The surface energy and mean nearest-neighbour distance reported here for 11 films that contain lutetium are calculated values. I obtained them with MACE-MPA-0, as implemented in MACE 0.3.16, and list them in the table.

| crystal | crystal structure | film | surface energy (J/m²) | mean nearest-neighbour distance (Å) |
|---|---|---|---|---|
| CsLuS2(11-20) | R-3m | 8.1 Å | 0.5 | 2.83 |
| LuNi2Ge2(100) | I4/mmm | 6.0 Å | 1.3 | 2.45 |
| La3LuO6(11-20) | P3m1 | 7.7 Å | 0.9 | 2.25 |
| LuPtBi(110) | half-Heusler | 11.8 Å | 0.9 | 2.81 |
| LuBi(001) | rock salt | 6.1 Å | 0.4 | 3.11 |
| ThLuAl6(11-20) | P-6m2 | 15.7 Å | 1.1 | 2.83 |
| LuTiN2(110) | P4/mmm | 4.5 Å | 1.0 | 2.08 |
| LuS(110) | rock salt | 11.3 Å | 0.9 | 2.69 |
| LuRuB4(010) | Pbam | 11.4 Å | 2.6 | 1.95 |
| Li2LuMg(110) | Heusler | 10.0 Å | 0.7 | 3.01 |
| Lu2BiP(11-20) | R-3m | 4.0 Å | 0.9 | 2.74 |

As a rule, though not without exception, a crystal with a larger mean nearest-neighbour distance has a lower surface energy here. An exception is ThLuAl6(11-20): its mean nearest-neighbour distance of 2.83 Å is larger than that of La3LuO6(11-20) (2.25 Å), but its surface energy is higher, 1.1 J/m² compared with 0.9 J/m².

A further exception is found for LuNi2Ge2(100) and LuTiN2(110): LuNi2Ge2(100) has the larger mean nearest-neighbour distance (2.45 Å against 2.08 Å), yet its surface energy of 1.3 J/m² is higher than the 1.0 J/m² of LuTiN2(110). At 3.11 Å, the mean nearest-neighbour distance of LuBi(001) is the largest in the table. The smallest mean nearest-neighbour distance, 1.95 Å, belongs to LuRuB4(010).